### Crystals that contain lutetium: mean nearest-neighbour distance, density and formation energy

The table lists the mean nearest-neighbour distance, density and formation energy of 16 crystals that contain lutetium, calculated with PBE in VASP. Mean atomic mass follows from the formula alone and is not a result of the calculations.

| crystal | mean atomic mass (u) | mean nearest-neighbour distance (Å) | density (g/cm³) | formation energy (eV/atom) |
|---|---|---|---|---|
| La3LuO6 (R-3) | 68.77 | 2.28 | 6.61 | −3.5289 |
| LuY2ScO6 (P3m1) | 49.37 | 2.22 | 6.37 | −3.5134 |
| KLuZr2O6 (Pmm2) | 49.25 | 2.11 | 5.43 | −3.1233 |
| LuNbO4 (Pmc2_1) | 55.31 | 2.04 | 7.53 | −3.0230 |
| LuVO4 (P2_1) | 48.32 | 1.88 | 6.88 | −2.7633 |
| LuAl2N3 (Immm) | 45.16 | 2.07 | 7.20 | −1.1977 |
| LuTe (rock salt) | 151.28 | 3.02 | 9.11 | −1.0785 |
| LuTaS2 (P-6m2) | 105.01 | 2.54 | 8.26 | −0.9665 |
| LuYIr6B3C (P-6m2) | 121.80 | 2.36 | 15.08 | −0.4878 |
| PrLuSn6 (P4/mmm) | 128.52 | 3.31 | 8.11 | −0.4669 |
| Lu2In3Sn3 (Pmm2) | 131.32 | 3.23 | 8.64 | −0.3371 |
| Lu2Al3In3 (Pmm2) | 96.92 | 2.99 | 7.48 | −0.3146 |
| Lu2Zn17 (R-3m) | 76.92 | 2.62 | 8.03 | −0.1875 |
| Sr2LuIn (Heusler) | 116.26 | 3.60 | 5.38 | −0.0046 |
| LuAlHgC2 (P-4m2) | 85.31 | 2.36 | 8.54 | 0.5935 |
| LuZnTlC2 (P-4m2) | 93.75 | 2.37 | 8.37 | 0.7656 |

No crystal in the table exceeds the mean nearest-neighbour distance of Sr2LuIn, 3.60 Å, and none falls below that of LuVO4, 1.88 Å. Mean nearest-neighbour distance and mean atomic mass mostly change together, with larger mean nearest-neighbour distances going along with higher mean atomic masses.

Compare Lu2Zn17 and LuYIr6B3C. With 2.62 Å, the mean nearest-neighbour distance of Lu2Zn17 is larger than the 2.36 Å of LuYIr6B3C, yet its mean atomic mass, 76.92 u, is lower than 121.80 u. Similar mean nearest-neighbour distance does not mean similar mean atomic mass: LuTe and Lu2Al3In3 have mean nearest-neighbour distances of 3.02 Å and 2.99 Å, yet mean atomic masses of 151.28 u and 96.92 u.